### Crystals of space group R3m that contain tellurium: band gaps

Calculations with r2SCAN in VASP gave the band gaps of 10 crystals of space group R3m that contain tellurium. The table shows the results. A separate relaxation with r2SCAN+rVV10 gave the crystal structures used here. Unlike the other columns, the mean atomic mass is not computed. It is fixed by the formula.

| crystal | band gap (eV) | mean atomic mass (u) |
|---|---|---|
| Ga2TeSe2 | 0.00 | 85.0 |
| ScGeBiTe4 | 0.90 | 119.6 |
| Sc2TeSe2 | 0.69 | 75.1 |
| GeBiSbTe4 | 0.38 | 130.5 |
| GeSb2Te4 | 0.27 | 118.1 |
| Sc2GeTe4 | 0.00 | 96.1 |
| Sb2TeSe2 | 0.52 | 105.8 |
| In2GeTe4 | 0.00 | 116.1 |
| Ge2BiSbTe5 | 0.29 | 123.8 |
| GeBi2Te4 | 0.48 | 143.0 |

The mean band gap is 0.51 eV for the 4 crystals that contain bismuth. It is 0.25 eV for the remaining ones. Knowing the band gap of a crystal here says little about its mean atomic mass.